The table below lists 18 films with (10-10) faces with their ionisation energy, mean nearest-neighbour distance and surface energy, all calculated with PBEsol in VASP 6.6.1.

| crystal | crystal structure | film | ionisation energy (eV) | mean nearest-neighbour distance (Å) | surface energy (J/m²) |
|---|---|---|---|---|---|
| Li2HfF6(10-10) | P-31m | 8.6 Å | 8.80 | 1.94 | 0.281 |
| Ga5InN6(10-10) | P31m | 9.7 Å | 6.03 | 1.91 | 1.770 |
| MgTe(10-10) | wurtzite | 15.8 Å | 5.88 | 2.75 | 0.332 |
| SiC(10-10) | NiAs type | 4.9 Å | 5.85 | 1.97 | 2.921 |
| AlN(10-10) | wurtzite | 13.5 Å | 5.72 | 1.85 | 2.313 |
| AlAs(10-10) | wurtzite | 10.4 Å | 5.38 | 2.42 | 0.709 |
| LiAgCl2(10-10) | R-3m | 4.3 Å | 5.27 | 2.43 | 0.251 |
| GaP(10-10) | wurtzite | 10.0 Å | 5.23 | 2.31 | 0.753 |
| ZnTe(10-10) | P6_3mc | 7.4 Å | 5.18 | 2.55 | 0.371 |
| Ga5InAs6(10-10) | P31m | 12.1 Å | 5.08 | 2.45 | 0.572 |
| TiSiC2(10-10) | P6_3mc | 8.4 Å | 5.02 | 1.90 | 2.026 |
| BP(10-10) | wurtzite | 11.0 Å | 4.99 | 1.91 | 1.667 |
| AlSb(10-10) | wurtzite | 7.5 Å | 4.94 | 2.63 | 0.540 |
| Pb6SeS5(10-10) | P-3m1 | 3.6 Å | 4.55 | 2.63 | 0.484 |
| PdTe2(10-10) | CdI2 type | 3.5 Å | 4.47 | 2.62 | 0.364 |
| MgZnO2(10-10) | R-3m | 5.2 Å | 4.07 | 1.92 | 1.779 |
| Sc2InN3(10-10) | P-3m1 | 11.1 Å | 3.74 | 2.12 | 2.914 |
| Cs2ScCoBr6(10-10) | P-3m1 | 6.6 Å | 3.27 | 2.79 | 0.103 |

AlN(10-10) sits at the low end with a mean nearest-neighbour distance of 1.85 Å, and Cs2ScCoBr6(10-10) at the high end with 2.79 Å. The surface energy and the mean nearest-neighbour distance tend to move in opposite directions in this table. Compare Ga5InAs6(10-10) with Li2HfF6(10-10): at 0.572 J/m² against 0.281 J/m², the surface energy of Ga5InAs6(10-10) is higher, while its mean nearest-neighbour distance of 2.45 Å is larger than the 1.94 Å of Li2HfF6(10-10).